### Calculated densities of states near the Fermi level of crystals of space group R-3m

The table lists densities of states near the Fermi level for 15 crystals of space group R-3m, calculated with RPBE in SIESTA 5.4.2. All structures were relaxed with PBEsol before these calculations. The mean atomic mass is not a calculated result. It follows from the formula.

| crystal | DOS within 0.2 eV of the Fermi level (states/eV per atom) | mean atomic mass (u) |
|---|---|---|
| RuRe | 0.982 | 143.64 |
| InAg2 | 0.302 | 110.19 |
| Hf2Ta3N5 | 0.394 | 96.99 |
| Hf2Ni3S2 | 0.659 | 85.31 |
| Ni3Sn2S2 | 0.508 | 68.23 |
| Cd2NF | 0.142 | 64.46 |
| Co2Ni2Cu | 1.079 | 59.76 |
| AlGaCu | 0.287 | 53.42 |
| Li3In2 | 0.203 | 50.09 |
| Al3Cu4 | 0.305 | 47.88 |
| CoRuSi4 | 0.354 | 45.39 |
| NiRuSi4 | 0.347 | 45.35 |
| CaSi2 | 0.168 | 32.08 |
| Li3Zn2 | 0.337 | 30.32 |
| NaLi6Sc | 0.802 | 13.70 |

Knowing the density of states near the Fermi level of a crystal here says little about its mean atomic mass. Averaged over the 4 crystals that contain nickel, the density of states near the Fermi level is 0.648 states/eV per atom. The others average 0.389 states/eV per atom. The density of states near the Fermi level is highest for Co2Ni2Cu, at 1.079 states/eV per atom, and lowest for Cd2NF, at 0.142 states/eV per atom.